Distance to the site's neighbours and maximum atomic spin moment for a set of point defects in crystals that contain gadolinium

The distance to the site's neighbours and maximum atomic spin moment of 10 point defects in crystals that contain gadolinium were obtained from PBEsol calculations run in the unnamed plane-wave code, and the results are tabulated here.

```
crystal    crystal structure                      defect  mean distance to neighbours (Å)  max. spin moment of an atom (μB)
GdY5                    Amm2                      25% Sc                             3.49                              7.29
GdSb               rock salt                    6.25% Mg                             3.22                              6.99
GdMgGa                 P-62m                    11.1% Si                             2.98                              6.99
CsGdCdTe3               Cmcm  Sb-doped, cell of 36 atoms                             3.00                              6.91
GdO              zinc blende  La-doped, cell of 32 atoms                             2.39                              6.80
Gd2BiO2               I4/mmm                       25% F                             2.36                              6.79
GdCo5                 P6/mmm  Lu-doped, cell of 36 atoms                             2.97                              6.77
Gd2O3                  P-3m1   Y-doped, cell of 30 atoms                             2.36                              6.76
GdTaO4                  C2/c                     12.5% F                             2.13                              6.75
Gd2SeO2                P-3m1                       25% F                             2.34                              6.73
```

Crystals with a larger maximum atomic spin moment mostly had a larger distance to the site's neighbours as well. The tendency did not hold for GdMgGa with 11.1% Si and Sb-doped CsGdCdTe3. GdMgGa with 11.1% Si had a maximum atomic spin moment of 6.99 μB and a distance to the site's neighbours of 2.98 Å, while Sb-doped CsGdCdTe3 had 6.91 μB and 3.00 Å, so the larger maximum atomic spin moment came with the smaller distance to the site's neighbours. The maximum atomic spin moment of Gd2BiO2 with 25% F, 6.79 μB, was close to that of Lu-doped GdCo5, 6.77 μB. Their distances to the site's neighbours differed clearly, however: 2.36 Å against 2.97 Å.